# Band gap, surface energy and electron affinity for a set of films with (100) faces

Calculations with r2SCAN, carried out in GPAW 26.7.0, yielded the band gap, surface energy and electron affinity of the 7 films with (100) faces shown in the table.

```
crystal        crystal structure    film  band gap (eV)  surface energy (J/m²)  electron affinity (eV)
AlGa2Sb3(100)              I-4m2   6.6 Å           0.31                   0.62                    4.65
Al2PN(100)                 P-4m2  16.0 Å           1.04                   0.94                    3.96
Cu2GeS3(100)                Imm2   3.7 Å           1.05                   0.37                    3.99
AlInP2(100)                P-4m2  18.0 Å           1.38                   0.85                    4.16
RbO(100)                    Immm   4.2 Å           1.43                   0.40                    0.55
In3As2P(100)               I-4m2   4.3 Å           1.80                   0.51                    3.53
Mg4HgTe5(100)                I-4   5.1 Å           2.33                   0.49                    3.54
```

A general tendency is observed for the band gap to fall as the electron affinity rises. One departure is seen for AlInP2(100), whose electron affinity of 4.16 eV is larger than the 3.96 eV of Al2PN(100), while its band gap of 1.38 eV is larger than the 1.04 eV of Al2PN(100). A mean electron affinity of 4.26 eV is found for the 3 crystals that contain aluminium. The others average 2.90 eV.